## Calculated longitudinal speed of sound, formation energy, minimum optical phonon frequency and Debye temperature of crystals of space group C2/m

The table below gives the longitudinal speed of sound, formation energy, minimum optical phonon frequency and Debye temperature of 8 crystals of space group C2/m. All values come from MACE-MPA-0 calculations carried out in MACE 0.3.16.

\begin{tabular}{lrrrr}
\hline
crystal & longitudinal speed of sound (km/s) & formation energy (eV/atom) & min. optical phonon at Γ (cm⁻¹) & elastic Debye temperature (K) \\
\hline
Na3Y2ScO6 & 6.4 & -2.9260 & 112.83 & 517.22 \\
ZnTl2SiS4 & 2.8 & -0.4232 & 36.64 & 181.05 \\
Ta2Nb3As5 & 4.7 & -0.2924 & -40.62 & 292.86 \\
Mn2ZnNi4Ge & 5.4 & -0.2237 & 104.63 & 382.44 \\
Ta4Cr2N3 & 4.8 & -0.6827 & 81.27 & 357.73 \\
MgZn6O7 & 6.6 & -1.6340 & 101.59 & 517.17 \\
Mg4ZnO5 & 8.3 & -2.5556 & 136.02 & 758.69 \\
Nb3Mo4 & 6.3 & -0.1042 & 123.53 & 393.70 \\
\hline
\end{tabular}

The table shows a general tendency for the longitudinal speed of sound to rise as the Debye temperature rises. Compare Na3Y2ScO6 with MgZn6O7. The Debye temperature of Na3Y2ScO6 is higher (517.22 K against 517.17 K), while its longitudinal speed of sound is lower (6.4 km/s against 6.6 km/s).

A mean longitudinal speed of sound of 7.1 km/s characterizes the 3 crystals that contain oxygen, compared with 4.8 km/s for the others. For the longitudinal speed of sound, Mg4ZnO5 marks the upper end of the table at 8.3 km/s, and ZnTl2SiS4 marks the lower end at 2.8 km/s. Whenever a phonon frequency in the table is negative, it represents an imaginary frequency, and the structure in question is not stable in this form. Calculations of this kind do not show whether all of these crystals can be made. Some of them exist only on paper.